The table lists surface energy, maximum atomic spin moment, work function and mean nearest-neighbour distance for 9 films with (001) faces that contain nickel, calculated with PBEsol in VASP 6.6.1.

```
crystal        crystal structure    film  surface energy (J/m²)  max. spin moment of an atom (μB)  work function (eV)  mean nearest-neighbour distance (Å)
Co2Ni3(001)                 Immm  12.2 Å                  2.966                             1.871               4.522                                 2.39
FeNi(001)                   C2/m   4.3 Å                  2.745                             2.874               4.266                                 2.34
CoNi4(001)                  C2/m   5.2 Å                  2.709                             1.688               4.688                                 2.38
Ni(001)                      fcc  13.9 Å                  2.649                             0.708               5.049                                 2.43
Fe3Ni2(001)                 Immm  19.7 Å                  2.536                             2.604               4.559                                 2.41
Ni2Cu2Ru(001)               C2/m  12.2 Å                  2.108                             0.754               4.566                                 2.46
Ni2Pd(001)                  C2/c   4.2 Å                  1.919                             0.795               5.205                                 2.46
NiPd3(001)                  C2/c   8.8 Å                  1.711                             0.964               5.253                                 2.59
SrNiO2(001)                 Cmcm   3.7 Å                  1.047                             0.701               3.339                                 1.97
```

A larger work function generally goes with a larger mean nearest-neighbour distance here, though not in every case. The tendency fails for CoNi4(001) compared with Fe3Ni2(001). Its work function is larger (4.688 eV against 4.559 eV), but its mean nearest-neighbour distance is smaller (2.38 Å against 2.41 Å). The mean nearest-neighbour distance ranges from 1.97 Å for SrNiO2(001) to 2.59 Å for NiPd3(001).